In this table you will find 10 crystals that contain oxygen. I computed their effective hole masses with RPBE, running Quantum ESPRESSO 7.5. The crystal structures had been relaxed beforehand with a different method, PBEsol. The mean atomic mass in the table is not a result of the calculations. It follows directly from the formula.

```
crystal           structure  hole mass (mₑ)  mean atomic mass (u)
PbTiO3     cubic perovskite            0.44                    61
TaAsO4                 Cmmm            1.99                    53
Zr2HfO6               P-3m1            0.72                    51
K3Mo2IO7           P6_3/mmc            6.00                    42
ScInO3                  R-3            1.90                    42
K3Mo2BrO7          P6_3/mmc            7.70                    39
ZrTiGe2O6              I4mm            0.67                    38
TiHgB2O6                R-3            0.98                    37
Mg2Zn3O5               Imm2            1.23                    32
TiSi2O6                C222            2.18                    22
```

Knowing the mean atomic mass of a crystal in this table tells us little about its effective hole mass. Among the 4 crystals that contain titanium, the effective hole mass averages 1.07 mₑ. Among the others it averages 3.26 mₑ.